# Density and mean nearest-neighbour distance for a set of crystals of space group Amm2

We calculated the density and mean nearest-neighbour distance for 9 crystals of space group Amm2 and collected the results in the table below. The method was SevenNet-0, and the program was SevenNet. Unlike the other columns, the mean atomic mass needed no calculation. We worked it out from the formula.

\begin{tabular}{lrrr}
\hline
crystal & mean atomic mass (u) & density (g/cm³) & mean nearest-neighbour distance (Å) \\
\hline
Mg3B5C & 15.44 & 2.77 & 1.9569 \\
Zr2HfTi3Al2Ni & 68.58 & 6.23 & 2.6939 \\
HfWO5 & 63.19 & 7.19 & 1.9296 \\
Al2GaBP3N & 30.18 & 3.15 & 1.9741 \\
TiAlBi2O6 & 58.88 & 7.91 & 1.9722 \\
La2Pd4As3P & 95.92 & 8.17 & 2.6125 \\
Sc3Cd2AgSn3 & 91.52 & 6.62 & 2.8916 \\
SrCa3Zn2N4 & 39.46 & 3.81 & 2.0682 \\
ScBi3Se2O4 & 89.38 & 8.15 & 2.3999 \\
\hline
\end{tabular}

- Of all the crystals, Sc3Cd2AgSn3 had the largest mean nearest-neighbour distance (2.8916 Å), while HfWO5 had the smallest (1.9296 Å).
- The mean nearest-neighbour distance and the mean atomic mass tended to move together. Crystals whose mean nearest-neighbour distance was larger mostly had a mean atomic mass that was higher.
- The trend did not hold for every pair. Al2GaBP3N had the larger mean nearest-neighbour distance (1.9741 Å against 1.9296 Å), yet its mean atomic mass (30.18 u) was lower than that of HfWO5 (63.19 u).
- The mean nearest-neighbour distance alone did not fix the mean atomic mass. For example, Mg3B5C (1.9569 Å) and TiAlBi2O6 (1.9722 Å) were very close in mean nearest-neighbour distance, but their mean atomic mass values, 15.44 u and 58.88 u, were clearly apart.